**Computed volume per atom and transverse speed of sound of selected crystals that contain tin**

Using UPET 0.3.1 at the PET-OMat-S+D3(BJ) level, we calculated the volume per atom and transverse speed of sound of 11 crystals that contain tin. The values are listed below.

| crystal | structure | volume per atom (Å³) | transverse speed of sound (km/s) |
|---|---|---|---|
| Cs4SnPb3Br12 | Im-3m | 41.1 | 1.4 |
| K8SnPbI12 | P2/m | 40.3 | 1.3 |
| Rb2SnBr6 | Fm-3m | 34.1 | 1.3 |
| MgCdSn2As4 | I-4 | 27.9 | 2.0 |
| Cd2Sn2AsP3 | C2 | 26.0 | 2.4 |
| Mg2SiSnN4 | Pc | 12.2 | 4.0 |
| WSnO5 | C2 | 12.1 | 3.1 |
| Si3Ge2SnN8 | Pm | 11.9 | 4.1 |
| SnO2 | Pa-3 | 11.4 | 3.7 |
| Si7SnC8 | Cm | 10.9 | 6.5 |
| Li2WSnO6 | R3 | 10.6 | 3.6 |

The 3 crystals that contain silicon have a mean transverse speed of sound of 4.9 km/s, compared with 2.4 km/s for the others. If the crystals are compared in pairs, the one with the higher transverse speed of sound usually has the smaller volume per atom. Compare Si3Ge2SnN8 with Li2WSnO6: Si3Ge2SnN8 has the higher transverse speed of sound (4.1 km/s against 3.6 km/s) but the larger volume per atom (11.9 Å³ against 10.6 Å³).